## Films that contain aluminium compared by electron affinity, band gap and ionisation energy

For 15 films that contain aluminium, the electron affinity, band gap and ionisation energy were calculated in GPAW 26.7.0 with local orbitals at the PBE level and are listed below.

| crystal | crystal structure | film | electron affinity (eV) | band gap (eV) | ionisation energy (eV) |
|---|---|---|---|---|---|
| Al10Ga5As9P6(100) | – | 10 Å, P at the surface | 4.36 | 0.876 | 5.23 |
| AlGaIn2As4(010) | Cm | 10.5 Å | 3.98 | 0.915 | 4.90 |
| AlInSbP(11-20) | R3m | 8.5 Å | 3.83 | 0.944 | 4.77 |
| AlInAsP(11-20) | R3m | 10.3 Å | 4.12 | 0.947 | 5.07 |
| GaAlSb2(11-20) | R3m | 4.4 Å | 3.56 | 1.231 | 4.79 |
| AlBAs2(11-20) | R3m | 3.7 Å | 3.78 | 1.506 | 5.29 |
| AlInSbN(11-20) | R3m | 3.9 Å | 3.41 | 1.581 | 4.99 |
| AlAgSeS(010) | Cc | 12.5 Å | 4.05 | 1.674 | 5.73 |
| AlN(10-10) | P6_3/mmc | 5.7 Å | 3.23 | 1.830 | 5.06 |
| Al2AsP(11-20) | P3m1 | 7.9 Å | 3.68 | 1.861 | 5.54 |
| AlAs(10-10) | wurtzite | 3.5 Å | 2.97 | 2.542 | 5.52 |
| AlBN2(11-20) | R3m | 5.7 Å | 2.64 | 2.660 | 5.30 |
| AlCuS2(110) | I-42d | 3.8 Å | 2.93 | 2.750 | 5.68 |
| TaAlO4(001) | C2/m | 18.6 Å | 3.35 | 3.567 | 6.91 |
| Al2O3(100) | C2/m | 17.4 Å | 2.76 | 4.194 | 6.95 |

Of all entries, Al10Ga5As9P6(100) has the largest electron affinity at 4.36 eV, while AlBN2(11-20) has the smallest at 2.64 eV. Crystals with a larger band gap mostly have a smaller electron affinity, though not in every case.

Compare AlAgSeS(010) with GaAlSb2(11-20). The band gap of AlAgSeS(010) is larger (1.674 eV against 1.231 eV), yet its electron affinity (4.05 eV) is larger than that of GaAlSb2(11-20) (3.56 eV). The same break in the pattern appears for AlInAsP(11-20) and AlGaIn2As4(010). AlInAsP(11-20)'s band gap is larger, at 0.947 eV against 0.915 eV, whereas AlInAsP(11-20)'s electron affinity is larger, at 4.12 eV against 3.98 eV. Splitting the table, the 4 crystals that contain phosphorus average 4.00 eV in electron affinity, while the remaining ones average 3.33 eV.